# Results for point defects in crystals that contain selenium: gap between filled and empty levels, distance to the site's neighbours, maximum atomic spin moment and change in volume per atom

Listed in the table are the gap between filled and empty levels, distance to the site's neighbours, maximum atomic spin moment and change in volume per atom of 10 point defects in crystals that contain selenium, computed with HSE06 using the unnamed code.

| crystal | crystal structure | defect | gap between filled and empty levels (eV) | mean distance to neighbours (Å) | max. spin moment of an atom (μB) | change in volume (%) |
|---|---|---|---|---|---|---|
| PbSe | rock salt | V-doped, cell of 32 atoms | 0.62 | 2.84 | 2.8 | -1.695 |
| GaAgSe2 | I-42d | P-doped, cell of 32 atoms | 0.60 | 2.40 | 0.3 | -0.980 |
| CdSe | wurtzite | Mn-doped, cell of 36 atoms | 1.52 | 2.58 | 4.6 | -0.598 |
| BiSeO | I4/mmm | P-doped, cell of 30 atoms | 0.00 | 2.20 | 0.2 | -0.485 |
| Sc2Se3 | R-3 | Hf-doped, cell of 40 atoms | 0.54 | 2.70 | 0.3 | -0.267 |
| Bi2SeO2 | I4/mmm | Gd-doped, cell of 25 atoms | 1.54 | 2.33 | 7.0 | -0.148 |
| ZnSe | wurtzite | Pt-doped, cell of 36 atoms | 1.04 | 2.51 | 1.0 | 0.163 |
| MnGa2Se4 | I-4 | Cr-doped, cell of 35 atoms | 1.92 | 2.54 | 4.6 | 0.257 |
| BeAg2SnSe4 | I-4 | Cl-doped, cell of 32 atoms | 0.69 | 2.00 | 0.2 | 1.115 |
| BeSe | zinc blende | Au-doped, cell of 54 atoms | 0.00 | 2.50 | 0.2 | 1.736 |

The gap between filled and empty levels follows the maximum atomic spin moment fairly well here. In most pairs of crystals, the one with the larger maximum atomic spin moment also has the larger gap between filled and empty levels. One exception is worth pointing out: Hf-doped Sc2Se3 has a larger maximum atomic spin moment than Cl-doped BeAg2SnSe4 (0.3 μB against 0.2 μB), but its gap between filled and empty levels is smaller, 0.54 eV compared with 0.69 eV.